This table reports calculated minimum direct gaps for 8 crystals that contain zinc. The calculations used PBE0@PBE in GPAW. Geometries were taken from a prior relaxation with PBE. Unlike the other quantities, the mean atomic mass is obtained from the formula rather than from the calculations.

| crystal | structure | mean atomic mass (u) | minimum direct gap (eV) |
|---|---|---|---|
| ZnSiN2 | R3m | 30.4 | 2.7 |
| ZnSiN2 | P3m1 | 30.4 | 2.8 |
| MgZn3O4 | Cm | 35.6 | 3.8 |
| ZnGeO2 | R-3m | 42.5 | 2.3 |
| ZnS | P6_3mc | 48.7 | 3.9 |
| ZnSnO2 | R-3m | 54.0 | 1.9 |
| Zn2TeSe | R3m | 84.3 | 2.0 |
| Ba2ZnBiSb | Ima2 | 134.2 | 1.5 |

- The smallest minimum direct gap in the table is that of Ba2ZnBiSb (1.5 eV), and the largest minimum direct gap is that of ZnS (3.9 eV).
- A higher mean atomic mass generally goes with a smaller minimum direct gap in this set.
- ZnS and ZnSiN2 (R3m) run counter to this trend. The mean atomic mass is 48.7 u for ZnS and 30.4 u for ZnSiN2 (R3m), whereas the minimum direct gap is 3.9 eV and 2.7 eV, so that the minimum direct gap of ZnS is larger despite its higher mean atomic mass.